Below are 9 crystals of space group P-4m2. For each, the minimum optical phonon frequency, minimum direct gap, maximum zone-centre phonon frequency without LO shift and volume per atom were calculated with r2SCAN+D3(BJ)-ATM, using the unnamed plane-wave code.

```
crystal     min. optical phonon at Γ (cm⁻¹)  minimum direct gap (eV)  max. phonon at Γ, no LO shift (cm⁻¹)  volume per atom (Å³)
ZnCdTe2                                43.7                    1.400                                171.41                  31.3
ZnCdSe2                                53.1                    1.339                                201.65                  25.3
CdZnS2                                 69.0                    1.962                                313.06                  22.1
Al3CuP2Se2                             64.0                    1.204                                458.91                  20.8
ZnCdO2                                 95.6                    0.371                                515.22                  13.8
Al2Ga3InN6                             94.5                    1.923                                798.31                  11.6
YNbO4                                -203.9                    2.521                                664.12                  11.4
LuNbO4                               -184.9                    2.357                                661.46                  11.1
ScNbO4                               -149.8                    2.600                                669.80                  10.5
```

Of all entries, ZnCdO2 has the highest minimum optical phonon frequency (95.6 cm⁻¹). At the other end stands YNbO4, with -203.9 cm⁻¹. On the whole, the minimum optical phonon frequency is lower where the minimum direct gap is larger. This is a tendency, not a law. CdZnS2 is an exception. Its minimum direct gap is larger than that of ZnCdTe2 (1.962 eV against 1.400 eV). Yet its minimum optical phonon frequency, 69.0 cm⁻¹, is higher than that of ZnCdTe2, 43.7 cm⁻¹. Another exception appears when Al2Ga3InN6 is compared with ZnCdSe2. Al2Ga3InN6 has a larger minimum direct gap (1.923 eV against 1.339 eV). Its minimum optical phonon frequency is still higher (94.5 cm⁻¹ against 53.1 cm⁻¹). On average, the minimum optical phonon frequency is -179.5 cm⁻¹ for the 3 crystals that contain niobium, and 70.0 cm⁻¹ for the rest. The table reports imaginary phonon frequencies as negative numbers. A structure with an imaginary frequency is not stable in this form.